## Computed values of band gap and formation energy for crystals of space group I-42m

I used the unnamed code with r2SCAN to calculate the band gap and formation energy of 9 crystals of space group I-42m. The table collects the results.

| crystal | band gap (eV) | formation energy (eV/atom) |
|---|---|---|
| Zr3HfO8 | 4.72 | -3.7287 |
| SrLaNb2O6 | 0.00 | -3.0533 |
| Zr3HfS8 | 1.29 | -1.5933 |
| Zr3HfSe8 | 0.88 | -1.2779 |
| NbCu3S4 | 0.50 | -0.6803 |
| NaGa2CuTe4 | 0.22 | -0.4504 |
| Cu2PS4 | 0.00 | -0.3461 |
| ZrHf3In6Au6 | 0.00 | -0.3277 |
| Re3P | 0.00 | -0.0553 |

The formation energy and the band gap tend to move in opposite directions, with some exceptions. I note NbCu3S4 and SrLaNb2O6 as one departure from the rule. The formation energy of NbCu3S4 (-0.6803 eV/atom) is higher than that of SrLaNb2O6 (-3.0533 eV/atom), and still its band gap, 0.50 eV, is larger than 0.00 eV. The band gap drops steadily as the changing element moves down its group (Zr3HfO8 4.72 eV, Zr3HfS8 1.29 eV, Zr3HfSe8 0.88 eV).